The following table gives the longitudinal speed of sound, transverse speed of sound and Young's modulus of 9 crystals of space group Pmmm, as calculated in UPET with PET-MAD-S 1.6.

| crystal | longitudinal speed of sound (km/s) | transverse speed of sound (km/s) | Young's modulus (GPa) |
|---|---|---|---|
| NaSc2AgTeSe3 | 4.985 | 2.73 | 101.98 |
| CsSnI2Br | 2.325 | 1.11 | 14.84 |
| Ti2AlGa | 6.316 | 3.67 | 169.87 |
| ScTaH2 | 5.019 | 2.83 | 169.74 |
| Ta3MoC4 | 5.873 | 3.23 | 349.85 |
| NbVSiGe | 5.820 | 2.92 | 152.56 |
| VMoSi2 | 6.703 | 3.53 | 205.04 |
| TiMoSi2 | 6.162 | 3.03 | 143.80 |
| Ti3TaSi4 | 6.030 | 3.20 | 164.24 |

Of the crystals in the table, Ta3MoC4 has the highest Young's modulus, at 349.85 GPa, and CsSnI2Br has the lowest, at 14.84 GPa. In most cases, a higher Young's modulus goes together with a higher transverse speed of sound. Compare ScTaH2 and TiMoSi2: the Young's modulus is higher for ScTaH2 (169.74 GPa as opposed to 143.80 GPa), yet the transverse speed of sound of ScTaH2 is lower, at 2.83 km/s against 3.03 km/s. Ta3MoC4 and Ti2AlGa likewise go against the tendency. With a Young's modulus of 349.85 GPa, Ta3MoC4 is above Ti2AlGa at 169.87 GPa. Even so, the transverse speed of sound of Ta3MoC4 is lower: 3.23 km/s against 3.67 km/s. Taking the 3 crystals that contain molybdenum as one group, their mean Young's modulus is 232.90 GPa. The remaining crystals have a mean of 128.87 GPa.